## Crystals that contain phosphorus: effective hole mass and band gap

This table gives calculated values of the effective hole mass and band gap for 6 crystals that contain phosphorus. The calculations were carried out with PBE in GPAW 26.7.0. The crystal structures were relaxed beforehand with a different method, PBEsol. Unlike the other columns, the mean atomic mass is not calculated but is fixed by the chemical formula.

```
crystal	hole mass (mₑ)	band gap (eV)	mean atomic mass (u)
Al3AsP2 (C222_1)	0.315	1.5	36.30
Al7SbAs2P4 (Cm)	0.357	0.7	41.74
Al5As4P (Cm)	0.264	1.4	46.56
Al5Sb2As2P (Cm)	0.349	1.0	55.92
AlGa5As3P3 (Pm)	0.177	1.3	57.77
Ga5As2P3 (Imm2)	0.174	1.3	59.14
```

Crystals with a higher mean atomic mass tend to have a smaller effective hole mass, although the relation is not strict. A case that does not fit is that of Al7SbAs2P4 and Al3AsP2. The mean atomic mass is 41.74 u for Al7SbAs2P4 and 36.30 u for Al3AsP2, and the effective hole mass is 0.357 mₑ and 0.315 mₑ, so the crystal with the higher mean atomic mass here has the larger effective hole mass. In this set, Al7SbAs2P4 stands at the top in effective hole mass, with 0.357 mₑ, and Ga5As2P3 at the bottom, with 0.174 mₑ.

Band gaps from PBE tend to be smaller than measured band gaps.